CP2K calculations with LDA gave the density of states near the Fermi level, mean nearest-neighbour distance, work function and surface energy of the 6 films with (001) faces that contain silicon set out in the table.

| crystal | crystal structure | film | DOS within 0.2 eV of the Fermi level (states/eV per atom) | mean nearest-neighbour distance (Å) | work function (eV) | surface energy (J/m²) |
|---|---|---|---|---|---|---|
| NiSi(001) | P2_13 | 6.7 Å | 0.4 | 2.27 | 4.77 | 1.209 |
| Co3Ni2Si10(001) | C2/m | 8.0 Å | 0.5 | 2.27 | 5.21 | 2.217 |
| TiSi2(001) | Fddd | 8.6 Å | 0.7 | 2.48 | 3.90 | 2.281 |
| TiSiGe(001) | C2/c | 8.7 Å | 0.7 | 2.50 | 3.90 | 2.059 |
| TiSi(001) | Pnma | 9.9 Å | 0.8 | 2.43 | 4.22 | 2.867 |
| TiCoSi(001) | Pnma | 10.2 Å | 1.0 | 2.32 | 3.83 | 3.190 |

Where the density of states near the Fermi level is higher, the work function is mostly smaller, though not in every case. It does not hold for TiSi(001) against TiSi2(001): density of states near the Fermi level 0.8 states/eV per atom against 0.7 states/eV per atom, but work function 4.22 eV against 3.90 eV, so the work function of TiSi(001) is larger.